This table collects our EAM results for the mean nearest-neighbour distance, lattice parameter b and density of 10 crystals of space group Cmm2 that contain tungsten. We run all calculations in LAMMPS 22 Jul 2025.

| crystal | mean nearest-neighbour distance (Å) | b (Å) | density (g/cm³) |
|---|---|---|---|
| W3Mo5 | 2.734 | 4.467 | 13.59 |
| WMo | 2.736 | 4.470 | 14.70 |
| TaW2Mo3 | 2.734 | 4.495 | 14.43 |
| TaWMo2 | 2.738 | 4.509 | 14.27 |
| TaW2Mo | 2.742 | 4.510 | 16.46 |
| Ta2W3Mo | 2.746 | 4.530 | 16.98 |
| TaW | 2.770 | 4.564 | 18.03 |
| TaAgW2 | 2.746 | 4.565 | 16.01 |
| TiTaW2 | 2.748 | 4.566 | 14.77 |
| Ta5W3 | 2.777 | 4.589 | 17.69 |

Of all entries, Ta5W3 shows the largest lattice parameter b (4.589 Å) and W3Mo5 the smallest lattice parameter b (4.467 Å). We see mean nearest-neighbour distance and lattice parameter b move together in most rows: a crystal with a larger mean nearest-neighbour distance usually has a larger lattice parameter b. WMo and TaW2Mo3 go against this tendency: WMo has the larger mean nearest-neighbour distance (2.736 Å against 2.734 Å), yet its lattice parameter b is smaller, 4.470 Å against 4.495 Å. Averaged over the 6 crystals that contain molybdenum, the lattice parameter b is 4.497 Å, against 4.571 Å for the remaining crystals.